## Band gaps for a set of crystals of two elements

In this exercise we work with 8 crystals of two elements, whose band gaps were computed at the r2SCAN+D4 level in the unnamed plane-wave code. Unlike the other columns, the mean atomic mass comes from the chemical formula, not from the calculations.

```
crystal  structure  band gap (eV)  mean atomic mass (u)
Cr3Ge        Pm-3n            0.0                  57.2
CuCl2         C2/m            0.7                  44.8
MgSe        P6_3mc            3.4                  51.6
ZrO2          Pnma            3.5                  41.1
Sb2O3        Fd-3m            3.5                  58.3
Ga2O3     corundum            3.6                  37.5
ScF3          R-3c            7.3                  25.5
BeO       wurtzite            8.6                  12.5
```

If the rows are compared pairwise, the one with the higher mean atomic mass usually has the smaller band gap. Compare Sb2O3 with CuCl2. With 58.3 u against 44.8 u, Sb2O3 has the higher mean atomic mass, and still its band gap is larger: 3.5 eV against 0.7 eV.

For Cr3Ge the mean atomic mass is 57.2 u, for Sb2O3 it is 58.3 u, nearly equal. Their band gap, however, is 0.0 eV and 3.5 eV respectively. Of all entries, BeO shows the largest band gap (8.6 eV), while Cr3Ge shows the smallest (0.0 eV).